For 11 point defects in crystals that contain barium I ran SevenNet-l3i5 calculations in SevenNet. The table shows the resulting outward shift of the neighbours and maximum shift of a host atom.

| crystal | crystal structure | defect | mean outward shift of neighbours (Å) | max. shift of a host atom (Å) |
|---|---|---|---|---|
| Ba2SrTi3O9 | P4mm | Ba vacancy (site 1 of 2), cell of 29 atoms | 0.0 | 0.103 |
| BaZrO3 | Cmmm | O vacancy (site 2 of 2), +1.2% biaxial strain in the (110) plane, cell of 29 atoms | 0.0 | 0.109 |
| BaTiO3 | Amm2 | Ba vacancy, cell of 29 atoms | 0.0 | 0.109 |
| BaClF | P4/nmm | F vacancy, cell of 23 atoms | 0.1 | 0.118 |
| BaSrO2 | C2/m | Sr-on-Ba antisite, −3.6% biaxial strain in the (11-20) plane, cell of 36 atoms | -0.1 | 0.121 |
| BaSrTa2O6 | P4/mmm | O vacancy (site 2 of 3), cell of 29 atoms | -0.1 | 0.124 |
| BaSr2Ti3O9 | P-3m1 | Ti vacancy (site 1 of 2), cell of 29 atoms | 0.1 | 0.164 |
| Ba2TiPbO6 | Fm-3m | O vacancy, cell of 29 atoms | -0.1 | 0.322 |
| BaSnP2O8 | C2/m | O vacancy (site 2 of 3), cell of 35 atoms | -0.3 | 0.347 |
| BaSrIn2O5 | Cc | In vacancy (6-fold site), cell of 35 atoms | 0.2 | 0.565 |
| Ba2SnPbO6 | C2/m | O vacancy (4-fold site), cell of 29 atoms | 0.0 | 0.714 |

The maximum shift of a host atom tells you little about the outward shift of the neighbours in this table. I don't see a consistent pattern.